Calculations with PBEsol in VASP 6.6.1 were carried out for 12 point defects in crystals that contain cobalt, and the resulting density of states near the Fermi level and maximum shift of a host atom are collected in the table.

```
crystal      crystal structure                                                             defect  DOS within 0.4 eV of the Fermi level (states/eV per atom)  max. shift of a host atom (Å)
CoNiSi4                 P4/mmm                                Ni-on-Co antisite, cell of 24 atoms                                                        0.2                           0.03
Co3PdSi4                    R3  Pd-on-Si antisite (next to 6 Co, 1 Pd and 6 Si), cell of 32 atoms                                                        0.4                           0.20
Al2CoNi                   Pmma                                Al-on-Ni antisite, cell of 32 atoms                                                        0.5                           0.15
CoNiB2                    Amm2                                       Ni vacancy, cell of 23 atoms                                                        0.5                           0.11
MnBe2Co                Heusler                                       Mn vacancy, cell of 31 atoms                                                        0.5                           0.19
BeCo2Si                Heusler                                Co-on-Be antisite, cell of 32 atoms                                                        0.6                           0.04
Ti3Co3Si2Ge              P-62m                                       Ti vacancy, cell of 26 atoms                                                        0.7                           0.46
CoCuAg2                     Cm  Co-on-Ag antisite (next to 7 Ag, 3 Co and 2 Cu), cell of 24 atoms                                                        0.9                           0.18
CoNi2O3                  P-3m1                                       Co vacancy, cell of 23 atoms                                                        1.0                           0.15
CoNiCu4                   R-3m                                Co-on-Ni antisite, cell of 24 atoms                                                        1.1                           0.00
CoBi                 NiAs type                                       Bi vacancy, cell of 31 atoms                                                        1.1                           0.10
TaNbCo4                  F-43m                                       Ta vacancy, cell of 23 atoms                                                        1.4                           0.31
```

No clear relation between density of states near the Fermi level and maximum shift of a host atom is seen in this table. The smallest maximum shift of a host atom is obtained for the Co-on-Ni antisite in CoNiCu4 (0.00 Å) and the largest maximum shift of a host atom for the Ti vacancy in Ti3Co3Si2Ge (0.46 Å). Of the crystals listed, 5 contain nickel. Their mean maximum shift of a host atom is 0.09 Å, against 0.21 Å for the remainder.